Here we look at 14 crystals that contain cobalt. Their net spin moment per atom, degree of spin polarisation near the Fermi level and density of states near the Fermi level were calculated with AM05, using SIESTA 5.4.2, and are given in the table. We did not relax the structures in this step. They had already been relaxed with PBEsol.

```
crystal       structure  net moment per atom (μB)  degree of spin polarisation (%)  DOS within 0.2 eV of the Fermi level (states/eV per atom)
Co2Ni5Pt         P4/mmm                      0.89                             75.3                                                      1.456
ZnCo3Au3Pd         P4mm                      0.68                             74.7                                                      1.093
YCo5             P6/mmm                      1.13                             73.8                                                      1.597
CoPd               P3m1                      1.07                             67.7                                                      0.933
VAlFeCo           F-43m                      0.23                             66.7                                                      0.878
Co3NiPt            P3m1                      1.26                             64.9                                                      0.936
CoCu               C2/m                      0.76                             60.1                                                      0.847
KYCo2O6          P4/mmm                      0.39                             49.5                                                      0.714
Fe2Co              Fmmm                      2.23                             30.5                                                      0.798
Ti3Co2Cu2        I4/mmm                      0.08                             30.3                                                      0.868
La2ZrCoO6        P4/mmm                      0.04                             21.2                                                      0.173
La2HfCoO6        P4/mmm                      0.04                             21.1                                                      0.173
Ti2V2Mn2FeCo       P4mm                      0.03                              8.2                                                      0.682
Co3Rh3W2           Amm2                      0.10                              1.2                                                      0.825
```

Of all the crystals in the table, Co2Ni5Pt has the highest degree of spin polarisation near the Fermi level (75.3 %) and Co3Rh3W2 the lowest (1.2 %). Crystals with a higher degree of spin polarisation near the Fermi level mostly also have a higher density of states near the Fermi level. La2ZrCoO6 and Co3Rh3W2 depart from this pattern. The degree of spin polarisation near the Fermi level is higher for La2ZrCoO6 (21.2 %) than for Co3Rh3W2 (1.2 %), yet the density of states near the Fermi level of La2ZrCoO6, at 0.173 states/eV per atom, is lower than the 0.825 states/eV per atom found for Co3Rh3W2.